The table summarizes LDA results from SIESTA for the minimum optical phonon frequency, maximum zone-centre phonon frequency without LO shift and formation energy of 12 crystals that contain zinc. Only the mean atomic mass is not computed here. It is fixed by the formula of each crystal.

| crystal | mean atomic mass (u) | min. optical phonon at Γ (cm⁻¹) | max. phonon at Γ, no LO shift (cm⁻¹) | formation energy (eV/atom) |
|---|---|---|---|---|
| ZnSnO2 (P4/nmm) | 54 | -108.55 | 606 | -1.39 |
| MgZnSe2 (P-6m2) | 62 | -78.44 | 328 | -0.80 |
| Zn4Hg2Te3Se3 (P3m1) | 107 | 17.21 | 258 | -0.29 |
| MgZnAsI (P3m1) | 73 | 26.42 | 357 | -0.48 |
| ZnHgS2 (R3m) | 83 | 33.16 | 343 | -0.58 |
| ZnCdSe2 (R3m) | 84 | 36.74 | 231 | -0.52 |
| Zn3CdS4 (P3m1) | 55 | 38.85 | 371 | -0.90 |
| Zn2GaAgTe4 (I-42m) | 102 | 41.32 | 220 | -0.20 |
| MgZnTeSe (Pmm2) | 74 | 52.50 | 294 | -0.69 |
| TiZn2 (cubic Laves) | 60 | 103.45 | 384 | -0.27 |
| ZnGeN2 (R3m) | 42 | 120.73 | 783 | -0.44 |
| ZnSiN2 (R3m) | 30 | 163.96 | 1019 | -0.97 |

Of all entries, ZnSiN2 shows the highest maximum zone-centre phonon frequency without LO shift, 1019 cm⁻¹, and Zn2GaAgTe4 the lowest, 220 cm⁻¹. Looking down the table, the crystals with a higher maximum zone-centre phonon frequency without LO shift mostly show a lower mean atomic mass. Still, there are departures from the trend, such as Zn4Hg2Te3Se3 and ZnCdSe2. Here Zn4Hg2Te3Se3 has the higher maximum zone-centre phonon frequency without LO shift, at 258 cm⁻¹ against 231 cm⁻¹, while its mean atomic mass is higher, at 107 u against 84 u. The 3 crystals that contain tellurium have a mean maximum zone-centre phonon frequency without LO shift of 257 cm⁻¹, compared with 491 cm⁻¹ for the rest. In the phonon table, negative frequencies stand for imaginary ones, so any structure that shows them is not stable in the form listed.